The table below lists the work function and density of states near the Fermi level of 11 films that contain niobium, all calculated with r2SCAN in the unnamed plane-wave code. Before these calculations, the structures were relaxed with a different method, PBE.

```
crystal	crystal structure	film	work function (eV)	DOS within 0.2 eV of the Fermi level (states/eV per atom)
NbSiC2(11-20)	P3m1	8.0 Å	4.2	0.27
Hf3NbC4(11-20)	R-3m	8.1 Å	3.6	0.28
ZrHfNbN3(11-20)	P3m1	9.6 Å	3.1	0.39
TiNbGe4(010)	Amm2	7.4 Å	4.6	0.46
Nb2WCN2(11-20)	P3m1	8.8 Å	4.3	0.49
Ti3NbAl2C2(11-20)	P3m1	6.1 Å	3.3	0.56
Nb2V2CN3(010)	Cm	4.6 Å	3.9	0.57
TiNb4N5(110)	I4/mmm	6.6 Å	2.9	0.57
Nb4V2C3(110)	C2/m	12.0 Å	3.1	0.58
TiNb3N4(100)	Imm2	5.9 Å	4.0	0.60
Nb2W3(010)	Fmmm	9.1 Å	4.7	0.72
```

Sorting by density of states near the Fermi level leaves the work function without a clear pattern. Of the crystals in the table, Nb2W3(010) has the largest work function, at 4.7 eV, and TiNb4N5(110) has the smallest work function, at 2.9 eV.